### Minimum direct gaps in a set of crystals of two elements

For 12 crystals of two elements, the minimum direct gaps given below were calculated with TPSS using VASP. Before these calculations, the crystal structures had been relaxed with PBE. The mean atomic mass needs no calculation beyond the formula itself.

```
crystal    structure  mean atomic mass (u)  minimum direct gap (eV)
Si3N4           P31c                    20                     4.78
LiI         wurtzite                    67                     4.70
SiC      zinc blende                    20                     4.48
La2O3          P-3m1                    65                     4.11
HfO2          P2_1/c                    70                     4.10
HfO2            Pbca                    70                     4.06
TeO2      P2_12_12_1                    53                     3.24
Ta2O5           Pbam                    63                     3.03
ZnS         wurtzite                    49                     2.28
ZnS              R3m                    49                     2.24
CdS           P6_3mc                    72                     1.29
ZnO      zinc blende                    41                     0.64
```

Of all entries, Si3N4 has the largest minimum direct gap (4.78 eV) and ZnO has the smallest (0.64 eV). In this table, the mean atomic mass and the minimum direct gap show no clear relation.